## Longitudinal speed of sound, shear modulus and density across crystals of space group P6_3/mmc

Values for longitudinal speed of sound, shear modulus and density of 17 crystals of space group P6_3/mmc come from r2SCAN calculations run in VASP 6.6.1.

\begin{tabular}{lrrr}
\hline
crystal & longitudinal speed of sound (km/s) & shear modulus (GPa) & density (g/cm³) \\
\hline
Rh & 6.2 & 143 & 12.4 \\
WN2 & 7.6 & 241 & 12.3 \\
Hf3AlC2 & 5.7 & 132 & 10.7 \\
Cu & 5.0 & 54 & 9.2 \\
BaAuBi & 2.9 & 24 & 9.1 \\
KTaO2 & 6.0 & 104 & 8.3 \\
BaAgBi & 3.1 & 25 & 7.5 \\
GaN & 6.8 & 89 & 6.2 \\
CsHgSb & 2.6 & 13 & 6.2 \\
La & 2.6 & 14 & 6.2 \\
TiAs & 6.3 & 80 & 5.9 \\
KHgSb & 2.8 & 15 & 5.8 \\
YScO3 & 7.7 & 75 & 4.4 \\
Ti3AlC2 & 9.1 & 139 & 4.2 \\
ScN & 8.7 & 75 & 3.6 \\
C & 18.4 & 552 & 3.5 \\
AlN & 10.8 & 137 & 3.5 \\
\hline
\end{tabular}

The longitudinal speed of sound averages 11.1 km/s over the 3 crystals that contain carbon and 5.7 km/s over the rest. A higher longitudinal speed of sound usually goes with a higher shear modulus. ScN breaks the pattern relative to Rh, with a higher longitudinal speed of sound (8.7 km/s vs 6.2 km/s) but a lower shear modulus (75 GPa vs 143 GPa).